**Overview of work function and density of states near the Fermi level in films with (110) faces that contain nitrogen**

The following 15 films with (110) faces that contain nitrogen were calculated with PBE in CP2K. The table gives their work function and density of states near the Fermi level. The calculations use geometries relaxed earlier with PBEsol.

| crystal | crystal structure | film | work function (eV) | DOS within 0.2 eV of the Fermi level (states/eV per atom) |
|---|---|---|---|---|
| TaMo2SbN2(110) | P4mm | 8.7 Å | 4.4 | 0.46 |
| MoN(110) | I4/mmm | 8.0 Å | 3.8 | 0.50 |
| Ti2TaWN2(110) | P4mm | 8.6 Å | 3.6 | 0.51 |
| HfN(110) | rock salt | 4.8 Å | 3.6 | 0.64 |
| Nb2CN(110) | P4/mmm | 8.8 Å | 3.4 | 0.49 |
| Ti2CN(110) | P4/mmm | 10.6 Å | 3.4 | 0.32 |
| Nb5CN4(110) | I4/m | 19.7 Å | 3.3 | 0.39 |
| TiN(110) | rock salt | 5.9 Å | 3.2 | 0.48 |
| Ti2N(110) | I4_1/amd | 7.3 Å | 3.2 | 0.87 |
| Hf2CN(110) | P4/mmm | 6.8 Å | 2.9 | 0.25 |
| ZrN(110) | rock salt | 8.1 Å | 2.8 | 0.51 |
| ZrNbCN(110) | P4/mmm | 4.5 Å | 2.7 | 0.43 |
| ZrTi2N2O(110) | I4mm | 10.9 Å | 2.4 | 0.42 |
| ZrTi2N3(110) | I4/mmm | 4.4 Å | 2.4 | 0.50 |
| HfTi2N3(110) | I4/mmm | 8.7 Å | 2.4 | 0.46 |

The work function and the density of states near the Fermi level show no clear relation in this table. The largest and smallest values of density of states near the Fermi level are found for Ti2N(110) (0.87 states/eV per atom) and Hf2CN(110) (0.25 states/eV per atom) respectively. Crystals that contain carbon, 5 in total, average 0.38 states/eV per atom in density of states near the Fermi level, compared with 0.54 states/eV per atom for the remaining ones.